**Minimum direct gap, effective electron mass and effective hole mass in crystals with the wurtzite structure**

Calculations with GLLB-SC, performed in GPAW, provide the minimum direct gap, effective electron mass and effective hole mass of 15 crystals with the wurtzite structure, which are shown in the table. The atomic positions and cell shapes were optimized in advance with another method, PBEsol.

| crystal | minimum direct gap (eV) | electron mass (mₑ) | hole mass (mₑ) |
|---|---|---|---|
| InP | 1.6 | 0.089 | 0.2 |
| CdSe | 1.5 | 0.101 | 0.3 |
| ZnSe | 2.4 | 0.126 | 0.3 |
| BP | 3.3 | 0.348 | 0.4 |
| BeTe | 4.0 | 0.353 | 0.4 |
| CdS | 2.5 | 0.174 | 0.4 |
| GaN | 3.2 | 0.193 | 0.5 |
| AlP | 3.9 | 0.335 | 0.5 |
| MgTe | 4.6 | 0.209 | 0.6 |
| ZnO | 2.3 | 0.236 | 0.6 |
| MgS | 6.3 | 0.309 | 0.8 |
| LiI | 7.4 | 0.356 | 1.0 |
| MgO | 6.9 | 0.434 | 1.0 |
| BN | 10.9 | 0.427 | 1.0 |
| BeO | 11.3 | 0.586 | 1.2 |

The values of minimum direct gap span the interval between CdSe, at 1.5 eV, and BeO, at 11.3 eV. As a rule, though not without exceptions, the crystals whose effective electron mass is larger are also those whose minimum direct gap is larger. A case that does not fit is that of BP and MgTe. The effective electron mass is 0.348 mₑ for BP and 0.209 mₑ for MgTe, and the minimum direct gap is 3.3 eV and 4.6 eV, so the crystal with the larger effective electron mass here has the smaller minimum direct gap. Little separates MgO and BN in effective electron mass (0.434 mₑ and 0.427 mₑ), but their minimum direct gap clearly differs, at 6.9 eV and 10.9 eV respectively.